Calculated lattice parameter c and minimum direct gap of crystals of space group P2_1/m that contain sulfur

The table below gives the lattice parameter c and minimum direct gap of 6 crystals of space group P2_1/m that contain sulfur. I calculated all values with PBE+D3(BJ) in Quantum ESPRESSO.

```
crystal	c (Å)	minimum direct gap (eV)
BiSbS3	9.363	0.462
AuSO3	7.851	0.391
AgSO3	7.551	1.466
CuSO3	7.131	0.471
SnSeS	6.492	0.859
NaHS	5.853	3.349
```

The lattice parameter c ranges from 5.853 Å for NaHS to 9.363 Å for BiSbS3. As a tendency, the minimum direct gap and the lattice parameter c run in opposite directions: the crystals whose minimum direct gap is larger mostly have a lattice parameter c that is smaller. The tendency does not hold for BiSbS3 and AuSO3. The minimum direct gap is 0.462 eV for BiSbS3 and 0.391 eV for AuSO3, so it is larger for BiSbS3, whereas the lattice parameter c of BiSbS3 (9.363 Å) is larger than that of AuSO3 (7.851 Å). BiSbS3 and CuSO3 have nearly the same minimum direct gap (0.462 eV and 0.471 eV), yet their lattice parameters c differ clearly: 9.363 Å against 7.131 Å.